### Table of density of states near the Fermi level and change in volume per atom for point defects in crystals that contain carbon

For 9 point defects in crystals that contain carbon, we calculated the density of states near the Fermi level and change in volume per atom with PBE+D3(BJ), using VASP 6.6.1. The results are collected in the table below.

| crystal | crystal structure | defect | DOS within 0.4 eV of the Fermi level (states/eV per atom) | change in volume (%) |
|---|---|---|---|---|
| VBiC2 | P3m1 | 25% Zr | 0.4 | 5.9 |
| Nb2CS2 | R-3m | 7.14% Ta | 0.3 | 0.1 |
| YCI | C2/m | 12.5% Sc | 0.3 | −1.3 |
| Ta2CS2 | R-3m | Bi-doped, cell of 35 atoms | 0.3 | 3.3 |
| As2TeC2 | P-3m1 | I-doped, cell of 35 atoms | 0.2 | 0.0 |
| LaB2C2 | P4/mbm | 25% P | 0.2 | 10.1 |
| Pb2Se2C | I-4m2 | As-doped, cell of 25 atoms | 0.3 | 3.5 |
| GePb2C | P-4m2 | 25% P | 0.3 | −1.0 |
| GeSn3C2 | P3m1 | 25% N | 0.3 | 1.3 |

LaB2C2 with 25% P has the largest change in volume per atom in the table, 10.1 %, and YCI with 12.5% Sc the smallest, −1.3 %. The density of states near the Fermi level does not follow the change in volume per atom in any clear way in this set.